Crystals of space group P4bm: calculated lattice parameter c, formation energy and band gap

We report the lattice parameter c, formation energy and band gap of 6 crystals of space group P4bm, calculated at the PBEsol level with VASP.

```
crystal,c (Å),formation energy (eV/atom),band gap (eV)
Y3Si6N11,4.847,-1.4842,3.014
Y3Ge6N11,5.097,-0.6637,2.721
Sc3Si6N11,4.815,-1.3645,2.393
Y3Sn6N11,5.533,-0.2284,0.870
SrLaCuBO5,7.424,-2.5678,0.000
BaLaCuBO5,7.500,-2.5869,0.000
```

As a general tendency, the band gap is smaller in crystals whose lattice parameter c is larger. For Y3Si6N11 and Sc3Si6N11 the pattern is reversed: Y3Si6N11 leads in lattice parameter c (4.847 Å against 4.815 Å), yet its band gap is larger (3.014 eV against 2.393 eV).